Listed here are 12 crystals that contain ruthenium with their density of states near the Fermi level, formation energy and volume per atom. The values come from calculations with PBEsol, run in GPAW 26.7.0. The column of mean atomic masses is taken from the formulas and not from the calculations.

```json
[
  {"crystal": "RuSe4", "structure": "C2/m", "DOS within 0.2 eV of the Fermi level (states/eV per atom)": 0.3, "formation energy (eV/atom)": -0.19, "mean atomic mass (u)": 83.4, "volume per atom (Å³)": 20.5},
  {"crystal": "MgZrZnRu", "structure": "F-43m", "DOS within 0.2 eV of the Fermi level (states/eV per atom)": 0.7, "formation energy (eV/atom)": -0.20, "mean atomic mass (u)": 70.5, "volume per atom (Å³)": 16.4},
  {"crystal": "Al4CuRu", "structure": "R-3m", "DOS within 0.2 eV of the Fermi level (states/eV per atom)": 0.4, "formation energy (eV/atom)": -0.24, "mean atomic mass (u)": 45.4, "volume per atom (Å³)": 16.3},
  {"crystal": "Al6Cu2Ru", "structure": "I4/mmm", "DOS within 0.2 eV of the Fermi level (states/eV per atom)": 0.4, "formation energy (eV/atom)": -0.21, "mean atomic mass (u)": 43.3, "volume per atom (Å³)": 16.1},
  {"crystal": "HfRu2W", "structure": "Pmmm", "DOS within 0.2 eV of the Fermi level (states/eV per atom)": 1.0, "formation energy (eV/atom)": -0.15, "mean atomic mass (u)": 141.1, "volume per atom (Å³)": 15.6},
  {"crystal": "Hf3Ru3As2P", "structure": "P-6", "DOS within 0.2 eV of the Fermi level (states/eV per atom)": 0.6, "formation energy (eV/atom)": -0.93, "mean atomic mass (u)": 113.3, "volume per atom (Å³)": 15.5},
  {"crystal": "TiInRu2", "structure": "P4/mmm", "DOS within 0.2 eV of the Fermi level (states/eV per atom)": 0.7, "formation energy (eV/atom)": -0.38, "mean atomic mass (u)": 91.2, "volume per atom (Å³)": 15.1},
  {"crystal": "IrRuSi4", "structure": "R-3m", "DOS within 0.2 eV of the Fermi level (states/eV per atom)": 0.4, "formation energy (eV/atom)": -0.42, "mean atomic mass (u)": 67.6, "volume per atom (Å³)": 15.0},
  {"crystal": "RuRe3", "structure": "P2_1/m", "DOS within 0.2 eV of the Fermi level (states/eV per atom)": 0.9, "formation energy (eV/atom)": 0.06, "mean atomic mass (u)": 164.9, "volume per atom (Å³)": 14.3},
  {"crystal": "MnRu3Ge4", "structure": "R3", "DOS within 0.2 eV of the Fermi level (states/eV per atom)": 0.7, "formation energy (eV/atom)": -0.28, "mean atomic mass (u)": 81.1, "volume per atom (Å³)": 13.8},
  {"crystal": "NiRu3", "structure": "Pmm2", "DOS within 0.2 eV of the Fermi level (states/eV per atom)": 1.0, "formation energy (eV/atom)": 0.09, "mean atomic mass (u)": 90.5, "volume per atom (Å³)": 12.7},
  {"crystal": "LiRuP", "structure": "P-62m", "DOS within 0.2 eV of the Fermi level (states/eV per atom)": 0.3, "formation energy (eV/atom)": -0.63, "mean atomic mass (u)": 46.3, "volume per atom (Å³)": 12.5}
]
```

The volume per atom ranges from 12.5 Å³ for LiRuP to 20.5 Å³ for RuSe4. Sorting the table by volume per atom does not bring the densities of states near the Fermi level into any clear order. TiInRu2 and IrRuSi4 have nearly the same volume per atom, 15.1 Å³ and 15.0 Å³, but clearly different densities of states near the Fermi level, 0.7 states/eV per atom and 0.4 states/eV per atom.